### Results for point defects in crystals that contain tantalum: change in volume per atom and distance to the site's neighbours

Below are 17 point defects in crystals that contain tantalum with their change in volume per atom and distance to the site's neighbours. All values come from MACE-MPA-0 calculations run in MACE.

```
crystal     crystal structure                                              defect  change in volume (%)  mean distance to neighbours (Å)
Ta                        bcc                                            12.5% Mn                 -5.24                            2.823
Ta2NbGe6                 C222                                            16.7% Si                 -1.95                            2.768
TaNbCN                    R3m                          Ti-doped, cell of 28 atoms                 -0.98                            2.211
TaCuS2                 P6_3mc                           V-doped, cell of 32 atoms                 -0.71                            2.435
ZrTaB4                 P6/mmm                          Hf-doped, cell of 24 atoms                 -0.64                            2.536
ZrTa2C3                 P-3m1                          Hf-doped, cell of 24 atoms                 -0.40                            2.303
Ta3NbN4                  Pmm2                          Mo-doped, cell of 32 atoms                 -0.30                            2.245
TaNb5As3P3                 Cm                                            16.7% Si                 -0.16                            2.595
TaNbAl6                  C2/m                          Ge-doped, cell of 24 atoms                 -0.07                            2.811
Ta2NiO6              P4_2/mnm                          Cu-doped, cell of 36 atoms                  0.28                            2.134
TaN                   WC type  12.5% Hf, −2.4% biaxial strain in the (0001) plane                  0.43                            2.220
Ta3NbO10                   Pm                                                5% F                  0.82                            2.120
TaNb3Al12                Pmmm                          Zr-doped, cell of 32 atoms                  1.20                            2.835
Ta3Nb2C5               I4/mmm                                               20% B                  1.70                            2.267
TaNbN                    P31m                           S-doped, cell of 27 atoms                  2.71                            2.345
Ta2Nb3N5                   C2                                              10% As                  6.17                            2.436
TaSiC2                 P6_3mc                                              25% Sb                  6.26                            2.475
```

The largest change in volume per atom in the table belongs to TaSiC2 with 25% Sb (6.26 %), the smallest to Ta with 12.5% Mn (-5.24 %). Knowing the distance to the site's neighbours of a crystal in this table says little about its change in volume per atom. With a distance to the site's neighbours of 2.823 Å for Ta with 12.5% Mn and 2.835 Å for Zr-doped TaNb3Al12, the two are close in distance to the site's neighbours, yet their changes in volume per atom differ clearly: -5.24 % against 1.20 %.